### Table of elastic constant C12 and longitudinal speed of sound: crystals that contain indium

The table below lists the elastic constant C12 and longitudinal speed of sound of 11 crystals that contain indium, which I calculated with PBEsol in Quantum ESPRESSO. The mean atomic mass in the table is not a calculated result. It follows from the formula.

\begin{tabular}{lrrr}
\hline
crystal & C12 (GPa) & mean atomic mass (u) & longitudinal speed of sound (km/s) \\
\hline
LiIn2Pd (Heusler) & 75 & 86 & 3.9 \\
Sc2AlInN4 (P4/mmm) & 74 & 36 & 8.4 \\
Al2InAs2N (I-4m2) & 71 & 55 & 5.2 \\
Al3InP4 (I-42m) & 63 & 40 & 6.7 \\
In2BAsP2 (I-4m2) & 49 & 63 & 5.0 \\
InBP2 (R3m) & 48 & 47 & 5.7 \\
AlIn2AsP2 (P3m1) & 46 & 66 & 5.1 \\
GaIn2AsP2 (P3m1) & 43 & 73 & 4.7 \\
In3BSb4 (P-43m) & 41 & 105 & 3.8 \\
In2BP3 (I-4m2) & 39 & 56 & 5.5 \\
In2Te5 (I4/m) & 4 & 124 & 2.6 \\
\hline
\end{tabular}

As a rule in this table, a higher longitudinal speed of sound goes together with a lower mean atomic mass. One pair that does not fit is AlIn2AsP2 (longitudinal speed of sound 5.1 km/s, mean atomic mass 66 u) and In2BAsP2 (longitudinal speed of sound 5.0 km/s, mean atomic mass 63 u). The longitudinal speed of sound of AlIn2AsP2 is higher, and still its mean atomic mass is higher. I split the table: the 4 crystals that contain aluminium average 6.3 km/s in longitudinal speed of sound, the remaining ones 4.5 km/s. Of all entries, Sc2AlInN4 comes out with the highest longitudinal speed of sound (8.4 km/s). The lowest longitudinal speed of sound is that of In2Te5, at 2.6 km/s.